Calculations with PBE in Quantum ESPRESSO 7.5 give the density of states near the Fermi level, change in volume per atom and distance to the site's neighbours of the 11 point defects in crystals that contain carbon shown in the table.

```
crystal,crystal structure,defect,DOS within 0.4 eV of the Fermi level (states/eV per atom),change in volume (%),mean distance to neighbours (Å)
TiC,P6_3/mmc,"P-doped, cell of 32 atoms",0.19,3.2,2.2951
Ti3NbC4,R-3m,"Cl-doped, cell of 32 atoms",0.31,3.0,2.3868
ZrHf4C5,R-3m,20% B,0.18,2.2,2.4306
Hf4C3N,R-3m,"S-doped, cell of 32 atoms",0.21,2.2,2.4627
Ti3Al2W3C4,P-3m1,16.7% Hf,0.38,1.6,2.2232
Ti2CN,P-3m1,5.56% Hf,0.40,1.4,2.2157
CrTeC,Pmn2_1,12.5% N,0.42,0.1,2.0934
Hf2TiC3,P-3m1,"N-doped, cell of 24 atoms",0.17,-0.5,2.2662
Ta3NbC4,Pm-3m,"W-doped, cell of 32 atoms",0.33,-0.5,2.2157
Ta2NbSiC2,I4mm,"Ti-doped, cell of 30 atoms",0.32,-0.6,2.1523
Nb2C,CdI2 type,25% N,0.46,-0.6,2.1897
```

- The distance to the site's neighbours ranges from 2.0934 Å for CrTeC with 12.5% N to 2.4627 Å for S-doped Hf4C3N.
- Change in volume per atom and distance to the site's neighbours tend to rise together, a larger change in volume per atom mostly going with a larger distance to the site's neighbours.
- P-doped TiC departs from this: its change in volume per atom is larger than that of S-doped Hf4C3N (3.2 % against 2.2 %), yet its distance to the site's neighbours is smaller (2.2951 Å against 2.4627 Å).
- The distance to the site's neighbours averages 2.3865 Å among the 3 crystals that contain hafnium and 2.2215 Å among the rest.